**Crystals that contain antimony: calculated minimum optical phonon frequency, formation energy and volume per atom**

We consider 9 crystals that contain antimony. Their minimum optical phonon frequency, formation energy and volume per atom were calculated at the PBEsol level with Quantum ESPRESSO and are listed in the table.

| crystal | structure | min. optical phonon at Γ (cm⁻¹) | formation energy (eV/atom) | volume per atom (Å³) |
|---|---|---|---|---|
| BaSb2O6 | P-31m | 91.85 | −1.9360 | 15.891 |
| Li3SbO4 | I4/mmm | −126.78 | −1.8491 | 9.185 |
| SrZnSbF | P4/nmm | 41.34 | −1.7848 | 21.076 |
| Ca4Sb2O | I4/mmm | 75.33 | −1.6908 | 24.786 |
| LaPtSb | half-Heusler | 93.18 | −1.1366 | 25.764 |
| Al4SbAs2P | Pm | 50.87 | −0.3603 | 23.636 |
| Al4Sb3P | P-43m | 66.08 | −0.1893 | 26.687 |
| Al4Sb3As | P-4m2 | 56.04 | −0.1760 | 27.495 |
| CdAgSb | half-Heusler | 92.75 | 0.0086 | 23.378 |

In general, the volume per atom is larger where the formation energy is higher, with some exceptions. An example that departs from the trend is CdAgSb. Its formation energy of 0.0086 eV/atom lies above the −1.1366 eV/atom of LaPtSb, yet its volume per atom is smaller: 23.378 Å³ against 25.764 Å³.

Where a phonon frequency in the table is negative, it should be read as an imaginary frequency. This means that the structure is not stable in the form considered.